Using PET-OMat-S as implemented in UPET, we computed the volume per atom, elastic constant C12, minimum optical phonon frequency and elastic constant C11 of 11 crystals of three elements. The table below summarizes these values.

| crystal | volume per atom (Å³) | C12 (GPa) | min. optical phonon at Γ (cm⁻¹) | C11 (GPa) |
|---|---|---|---|---|
| SrP2C (R-3m) | 31.30 | 20.96 | 90 | 30.2 |
| CoSb2O4 (P4_2/mbc) | 15.98 | 94.17 | 50 | 85.3 |
| Ag3Au3Sb2 (P-6m2) | 19.86 | 82.61 | 19 | 84.3 |
| Ni7Pd2Sn3 (P3m1) | 13.86 | 133.49 | 35 | 240.2 |
| Si7SnC8 (P3m1) | 11.18 | 86.18 | 69 | 415.3 |
| InAlN2 (P4/mmm) | 11.02 | 45.16 | -177 | 377.7 |
| B3P2N (P3m1) | 9.83 | 110.74 | 201 | 348.4 |
| Fe2Co3Ge (P-3m1) | 11.67 | 118.15 | 86 | 294.7 |
| Ta3NbN2 (P3m1) | 13.63 | 157.26 | 47 | 358.5 |
| AlCoCu2 (P3m1) | 12.25 | 109.05 | 96 | 198.4 |
| BaPbO3 (cubic perovskite) | 16.48 | 50.27 | 63 | 201.4 |

Of all the entries, Si7SnC8 reaches the highest elastic constant C11, 415.3 GPa, whereas SrP2C shows the lowest, 30.2 GPa. There is a broad tendency for the volume per atom to be smaller in crystals whose elastic constant C11 is higher. An exception is Ni7Pd2Sn3: its elastic constant C11 is higher than that of AlCoCu2 (240.2 GPa against 198.4 GPa), yet its volume per atom is larger (13.86 Å³ against 12.25 Å³). The mean elastic constant C11 is 361.5 GPa among the 3 crystals that contain nitrogen and 193.7 GPa among the rest. As is customary, imaginary phonon frequencies are reported here as negative values, and a structure that shows one is not stable in the form considered.